For 8 crystals that contain ruthenium, the net spin moments per atom were calculated with SCAN using VASP. The results are given in the table below. All crystal structures had been relaxed with PBEsol before these calculations. The values of mean atomic mass were taken from the formulas and were not part of the computed results.

```
crystal	structure	net moment per atom (μB)	mean atomic mass (u)
FeRuBi2O6	R3	0.5	67.1
CrAlRu2	Heusler	0.3	70.3
Sr2TiRuO6	I4/m	0.0	42.0
Ru3Sn2	R-3m	0.3	108.1
Ba2ZrRuO6	Fm-3m	0.0	56.3
CoNiRu	P2_1/m	0.8	72.9
CoNiRhRu	Pm	0.7	80.4
Zr2TaRuO8	Imm2	0.1	49.4
```

The mean net spin moment per atom was 0.1 μB among the 4 crystals that contain oxygen and 0.5 μB among those that did not. In most cases, a larger net spin moment per atom was accompanied by a higher mean atomic mass. The trend was broken by CoNiRu and Ru3Sn2: although the net spin moment per atom was larger for CoNiRu (0.8 μB) than for Ru3Sn2 (0.3 μB), the mean atomic mass of CoNiRu was lower, at 72.9 u against 108.1 u.